The table below lists the change in volume per atom and maximum gap near the Fermi level of 7 aluminium-doped crystals, which I calculated with r2SCAN in VASP 6.6.1.

```
crystal     crystal structure                      defect  change in volume (%)  max. gap near the Fermi level (eV)
Mg2Ge            antifluorite  Al-doped, cell of 48 atoms                  −0.7                                0.42
SiSn                      R3m  Al-doped, cell of 30 atoms                  −1.2                                0.61
MgGa2SnAs4              I-42m  Al-doped, cell of 32 atoms                   0.0                                0.87
Sc2InN3                I4/mmm  Al-doped, cell of 30 atoms                  −1.6                                1.07
CdTe              zinc blende  Al-doped, cell of 32 atoms                   0.4                                1.11
ZnS                    P6_3mc  Al-doped, cell of 36 atoms                   1.1                                2.59
ZnF2                   rutile  Al-doped, cell of 24 atoms                   0.5                                4.05
```

I find the largest change in volume per atom for Al-doped ZnS, 1.1 %, and the smallest change in volume per atom for Al-doped Sc2InN3, −1.6 %. In general, a larger maximum gap near the Fermi level goes with a larger change in volume per atom in this set, with some exceptions. An example against the trend: Al-doped Sc2InN3 has a larger maximum gap near the Fermi level than Al-doped Mg2Ge, 1.07 eV compared with 0.42 eV, and still a smaller change in volume per atom, −1.6 % compared with −0.7 %.